**Films that contain barium, calculated electron affinity, band gap and surface energy**

For 9 films that contain barium, the electron affinity, band gap and surface energy were calculated with LDA in GPAW and are given in the table.

| crystal | crystal structure | film | electron affinity (eV) | band gap (eV) | surface energy (J/m²) |
|---|---|---|---|---|---|
| Ba2SnO4(001) | I4/mmm | 6.6 Å | 1.47 | 2.48 | 0.636 |
| BaS(110) | rock salt | 8.9 Å | 2.14 | 1.94 | 0.773 |
| BaSnS2(010) | P2_1/c | 11.9 Å | 2.23 | 1.68 | 0.294 |
| BaSrCuBrO2(11-20) | R3m | 8.2 Å | 1.77 | 1.55 | 0.640 |
| BaCa2Sb2(11-20) | P-3m1 | 5.1 Å | 2.63 | 1.24 | 0.635 |
| BaZn2As2(010) | Pnma | 4.2 Å | 3.13 | 0.86 | 0.754 |
| BaCuP(11-20) | P6_3/mmc | 4.1 Å | 2.27 | 0.74 | 0.820 |
| BaSrCuO3(010) | Imm2 | 8.0 Å | 2.91 | 0.71 | 0.920 |
| Ba2PCl(11-20) | R-3m | 6.8 Å | 2.74 | 0.38 | 0.756 |

The largest band gap in the table belongs to Ba2SnO4(001) (2.48 eV), the smallest to Ba2PCl(11-20) (0.38 eV). As a rule, a larger electron affinity goes with a smaller band gap, though not in every case. Compare BaZn2As2(010) with Ba2PCl(11-20): electron affinity 3.13 eV against 2.74 eV, band gap 0.86 eV against 0.38 eV. The electron affinity of BaZn2As2(010) is larger, yet its band gap is larger. BaSnS2(010) (electron affinity 2.23 eV) and BaCuP(11-20) (electron affinity 2.27 eV) are close in electron affinity but differ clearly in band gap, 1.68 eV against 0.74 eV.